**Calculated maximum gap near the Fermi level and maximum atomic spin moment for point defects in crystals that contain oxygen**

The table lists maximum gap near the Fermi level and maximum atomic spin moment for 10 point defects in crystals that contain oxygen. All values were calculated with r2SCAN in GPAW. All crystals were relaxed with PBEsol first.

\begin{tabular}{lrrrr}
\hline
crystal & crystal structure & defect & max. gap near the Fermi level (eV) & max. spin moment of an atom (μB) \\
\hline
LiBO2 & I-42d & 25\% Zn & 5.8 & 0.11 \\
SiO2 & C2 & 5\% Sb & 3.2 & 0.21 \\
HfSO & P2\_13 & As-doped, cell of 24 atoms & 1.8 & 0.26 \\
HfO2 & rutile & 25\% N & 1.7 & 0.29 \\
Al2O3 & R-3c & 16.7\% P & 1.4 & 0.32 \\
Al2Ga2SiO8 & C2/m & Al vacancy, cell of 25 atoms & 3.5 & 0.44 \\
BaSrNiWO6 & F-43m & La-doped, cell of 40 atoms & 2.0 & 1.63 \\
NiWO4 & P2/c & Cu-doped, cell of 24 atoms & 1.1 & 1.67 \\
LiAuO2 & C2/c & 25\% Co & 1.3 & 1.73 \\
NaMnO2 & P-1 & Li interstitial, cell of 25 atoms & 1.4 & 4.11 \\
\hline
\end{tabular}

The maximum atomic spin moment ranges from 0.11 μB for LiBO2 with 25% Zn to 4.11 μB for the Li interstitial in NaMnO2. Mostly, the maximum atomic spin moment is smaller in crystals whose maximum gap near the Fermi level is larger. Against the trend, the Al vacancy in Al2Ga2SiO8 has a larger maximum gap near the Fermi level than As-doped HfSO, 3.5 eV against 1.8 eV, and a maximum atomic spin moment that is larger, 0.44 μB against 0.26 μB.